Crystals of space group R-3m that contain copper and their shear modulus, maximum zone-centre phonon frequency without LO shift and elastic constant C11

The shear modulus, maximum zone-centre phonon frequency without LO shift and elastic constant C11 of 9 crystals of space group R-3m that contain copper were computed with EAM in LAMMPS. The table collects the results.

| crystal | shear modulus (GPa) | max. phonon at Γ, no LO shift (cm⁻¹) | C11 (GPa) |
|---|---|---|---|
| Co2Cu2Ag | 36 | 289.1 | 189.2 |
| Cu3Pd2 | 37 | 248.0 | 212.2 |
| Cu4Pt | 41 | 263.4 | 210.8 |
| Cu3Pt2 | 45 | 255.4 | 230.5 |
| CoCu3 | 54 | 290.2 | 233.8 |
| Ni2Cu5 | 58 | 272.0 | 247.4 |
| Co5Cu3 | 62 | 306.5 | 269.4 |
| CoNi2Cu2 | 69 | 298.2 | 266.8 |
| Ni5Cu3 | 79 | 312.2 | 289.9 |

The maximum zone-centre phonon frequency without LO shift is highest for Ni5Cu3 and lowest for Cu3Pd2. There is a tendency for the maximum zone-centre phonon frequency without LO shift to increase with the shear modulus.

Cu3Pt2 and Co2Cu2Ag go against this tendency. The shear modulus of Cu3Pt2 is higher (45 GPa against 36 GPa), yet its maximum zone-centre phonon frequency without LO shift is lower (255.4 cm⁻¹ against 289.1 cm⁻¹). For the 4 crystals that contain cobalt, the mean maximum zone-centre phonon frequency without LO shift is 296.0 cm⁻¹, against 270.2 cm⁻¹ for the rest.